### Table of volume per atom and density for crystals that contain niobium

Calculations with PET-MAD-S 1.6, run in UPET 0.3.1, provide the volume per atom and density of the 17 crystals that contain niobium below. The formula gives the mean atomic mass directly. It is not an outcome of the calculations.

<table>
<tr><th>crystal</th><th>mean atomic mass (u)</th><th>volume per atom (Å³)</th><th>density (g/cm³)</th></tr>
<tr><td>Hf4Nb3C7 (C2/m)</td><td>77</td><td>11.84</td><td>10.8</td></tr>
<tr><td>TaNbVC3 (P-3m1)</td><td>60</td><td>10.47</td><td>9.5</td></tr>
<tr><td>HfNb2Mo2C5 (Imm2)</td><td>62</td><td>11.06</td><td>9.2</td></tr>
<tr><td>TaNb3C4 (Pmm2)</td><td>63</td><td>11.59</td><td>9.1</td></tr>
<tr><td>TiTaNb5N7 (I4mm)</td><td>57</td><td>10.58</td><td>8.9</td></tr>
<tr><td>TaNb3B4 (Pm-3m)</td><td>63</td><td>12.30</td><td>8.5</td></tr>
<tr><td>ZrNbPb2O6 (Fm-3m)</td><td>69</td><td>13.80</td><td>8.4</td></tr>
<tr><td>ZrNbPb2O6 (P4/mmm)</td><td>69</td><td>13.81</td><td>8.3</td></tr>
<tr><td>Zr2Ti2NbWN6 (P3m1)</td><td>53</td><td>10.72</td><td>8.3</td></tr>
<tr><td>Nb2CN (C2/m)</td><td>53</td><td>11.20</td><td>7.8</td></tr>
<tr><td>Zr3NbC4 (R-3m)</td><td>52</td><td>12.59</td><td>6.8</td></tr>
<tr><td>Ti2NbWSi4 (Pmm2)</td><td>61</td><td>15.08</td><td>6.7</td></tr>
<tr><td>HfTiNb2O8 (Pm)</td><td>45</td><td>11.66</td><td>6.4</td></tr>
<tr><td>NbAsP (Cm)</td><td>66</td><td>17.23</td><td>6.4</td></tr>
<tr><td>Ba2NbBiO6 (Pmm2)</td><td>67</td><td>17.52</td><td>6.4</td></tr>
<tr><td>LuNbO4 (C2/m)</td><td>55</td><td>14.75</td><td>6.2</td></tr>
<tr><td>TaNbS8 (P422)</td><td>53</td><td>18.81</td><td>4.7</td></tr>
</table>

A larger volume per atom generally goes along with a lower density in this table, although the trend is not strict. Against the trend, the density of Hf4Nb3C7 is higher than that of Zr2Ti2NbWN6, 10.8 g/cm³ against 8.3 g/cm³, although its volume per atom is larger, 11.84 Å³ against 10.72 Å³. Heavier atoms make Hf4Nb3C7 denser than Zr2Ti2NbWN6: the mean atomic mass is 77 u for Hf4Nb3C7 and 53 u for Zr2Ti2NbWN6, which more than offsets the larger volume per atom of Hf4Nb3C7. Whether all of these crystals can be made does not follow from such calculations. Some exist only on paper.